## Crystals that contain cobalt and their mean nearest-neighbour distance and formation energy

The mean nearest-neighbour distance and formation energy were calculated for 18 crystals that contain cobalt. The method is PBEsol. The program is VASP. The mean atomic mass is not a calculated result. It follows from the formula.

| crystal | mean nearest-neighbour distance (Å) | mean atomic mass (u) | formation energy (eV/atom) |
|---|---|---|---|
| CoNiW4 (R-3m) | 2.3930 | 142 | 0.755 |
| Ta2Co3PtRu2 (C2/m) | 2.6321 | 117 | -0.293 |
| Al3CoPt4 (P3m1) | 2.5331 | 115 | -0.537 |
| Ga4CoIr3 (Im-3m) | 2.5880 | 114 | -0.366 |
| Co3PtSnS2 (R-3m) | 2.2670 | 79 | -0.146 |
| Ti2CoPd (Pmma) | 2.5293 | 65 | -0.458 |
| Li6CoBi2 (P-62m) | 2.7433 | 58 | -0.080 |
| Fe3CoNi3 (Cm) | 2.4442 | 58 | 0.008 |
| Fe4Co (I4/m) | 2.4215 | 56 | -0.010 |
| CoNiIrSi6 (P3m1) | 2.3164 | 53 | -0.537 |
| TiNbAl3Co3 (R-3m) | 2.6244 | 50 | -0.271 |
| Co4Cu3PtO8 (R-3m) | 1.8812 | 47 | -0.930 |
| Co2Ni2PdSi10 (Imm2) | 2.3058 | 42 | -0.492 |
| CdCoF4 (Cmmm) | 2.0509 | 41 | -1.873 |
| Co4NiSi10 (I4/mmm) | 2.2931 | 38 | -0.576 |
| CrCoB2 (Pmn2_1) | 1.9440 | 33 | -0.452 |
| CaCr4CoO8 (F-43m) | 1.9832 | 31 | -1.947 |
| Sc2CoSiN4 (P-6m2) | 1.9187 | 29 | -0.847 |

The mean nearest-neighbour distance is largest for Li6CoBi2 (2.7433 Å) and smallest for Co4Cu3PtO8 (1.8812 Å). Crystals with a higher mean atomic mass mostly have a larger mean nearest-neighbour distance. The tendency does not hold for CoNiW4 and Li6CoBi2. The mean atomic mass of CoNiW4 is higher (142 u, against 58 u for Li6CoBi2). Its mean nearest-neighbour distance is smaller (2.3930 Å, against 2.7433 Å). Whether all of these crystals can be made is not settled by these calculations. Some are only on paper.